## Point defects in crystals that contain palladium, distance to the site's neighbours and change in volume per atom

For 17 point defects in crystals that contain palladium I calculated the distance to the site's neighbours and change in volume per atom with PET-MAD-S 1.6, running the calculations in UPET 0.3.1. The table lists the results.

| crystal | crystal structure | defect | mean distance to neighbours (Å) | change in volume (%) |
|---|---|---|---|---|
| CuPd | CsCl type | Au-doped, cell of 32 atoms | 2.6062 | 0.563 |
| BaZnPdSb2 | P4/nmm | Pb-doped, cell of 30 atoms | 2.8207 | 0.474 |
| Ni3Pd3Si2Ge | P-6 | Zn-doped, cell of 27 atoms | 2.5355 | 0.262 |
| InPd3 | I4/mmm | Pb-doped, cell of 32 atoms | 2.8639 | 0.743 |
| PdRuSi4 | R-3m | In-doped, cell of 24 atoms | 2.7681 | 2.820 |
| Li4In2CdPd | R3m | Mg-doped, cell of 32 atoms | 3.0784 | 0.403 |
| Cu5Au2Pd | P4/mmm | 12.5% Hg | 2.6941 | 0.670 |
| Pd2Ge | P-62m | Si-doped, cell of 27 atoms | 2.5601 | −0.551 |
| ThPdSn | half-Heusler | La-doped, cell of 24 atoms | 2.9869 | 0.284 |
| Pd3Pt3Si2Ge | Amm2 | 11.1% Cd | 2.8592 | 0.110 |
| CoPdSi4 | P4/mmm | 25% Cu | 2.4004 | 2.224 |
| HfPdSi | Pnma | 12.5% Sc | 3.0455 | 0.285 |
| PdAs2 | Pa-3 | 6.25% S | 2.4768 | −0.517 |
| PdS | NiAs type | Cl-doped, +2% biaxial strain in the (0001) plane, cell of 36 atoms | 2.6955 | 0.399 |
| Lu2InPd2 | P4/mbm | 25% Cu | 2.8546 | −1.204 |
| AuPd | P4/nmm | Cu-doped, cell of 32 atoms | 2.7821 | −0.575 |
| PdTeSe | P3m1 | 11.1% P | 2.4417 | −0.968 |

The change in volume per atom and the distance to the site's neighbours appear unrelated in this set of crystals. Of all the crystals here, In-doped PdRuSi4 has the largest change in volume per atom (2.820 %) and Lu2InPd2 with 25% Cu the smallest change in volume per atom (−1.204 %).